Density and lattice parameter a of crystals of space group R-3m that contain tellurium

Using CP2K with PBEsol, we computed the density and lattice parameter a of 7 crystals of space group R-3m that contain tellurium. The table gives the values.

| crystal | density (g/cm³) | a (Å) |
|---|---|---|
| Pb2TeSe | 8.068 | 4.488 |
| CdPbTe2 | 7.679 | 4.446 |
| LaCuTe2 | 6.685 | 4.421 |
| GeSnTe2 | 6.254 | 4.370 |
| GeSb2Te4 | 6.519 | 4.310 |
| GeBi2Te2Se2 | 7.554 | 4.178 |
| Sc2GeTe2Se2 | 4.838 | 3.816 |

Of the crystals in the table, Pb2TeSe had the largest lattice parameter a (4.488 Å) and Sc2GeTe2Se2 the smallest lattice parameter a (3.816 Å). On the whole, the lattice parameter a tended to be larger where the density was higher. Comparing GeBi2Te2Se2 with GeSnTe2 gave an exception. GeBi2Te2Se2 had a higher density, 7.554 g/cm³ against 6.254 g/cm³, and still a lattice parameter a that was smaller, 4.178 Å against 4.370 Å. Averaged over the 4 crystals that contain germanium, the lattice parameter a was 4.168 Å. For the remaining crystals the mean was 4.452 Å.